The table lists the densities of states near the Fermi level of 12 crystals of space group Pmm2, calculated with r2SCAN in VASP 6.6.1. The crystal structures had been relaxed with PBEsol before these calculations. Unlike the other columns, the mean atomic mass was obtained from the formula alone.

| crystal | mean atomic mass (u) | DOS within 0.2 eV of the Fermi level (states/eV per atom) |
|---|---|---|
| Ti3MoSi3Ge | 49.55 | 0.540 |
| GeSnPbC | 102.64 | 0.299 |
| NbVN2 | 42.97 | 0.107 |
| FeCo2Pd3 | 82.16 | 0.806 |
| NbWC2 | 75.19 | 0.585 |
| GaCu6Sn | 71.21 | 0.269 |
| NiAg2Sn | 98.29 | 0.452 |
| NiRu | 79.88 | 1.190 |
| Ti2Al5W | 51.81 | 0.525 |
| ZnCu3O4 | 40.00 | 0.465 |
| In3Ni3Sn2 | 94.74 | 0.389 |
| Hf3Ta | 179.11 | 0.996 |

The highest density of states near the Fermi level was found for NiRu, at 1.190 states/eV per atom. The lowest density of states near the Fermi level belonged to NbVN2, at 0.107 states/eV per atom. In these results, density of states near the Fermi level and mean atomic mass did not appear to be related in any clear way. The 4 crystals that contain tin had a mean density of states near the Fermi level of 0.352 states/eV per atom, the others one of 0.652 states/eV per atom.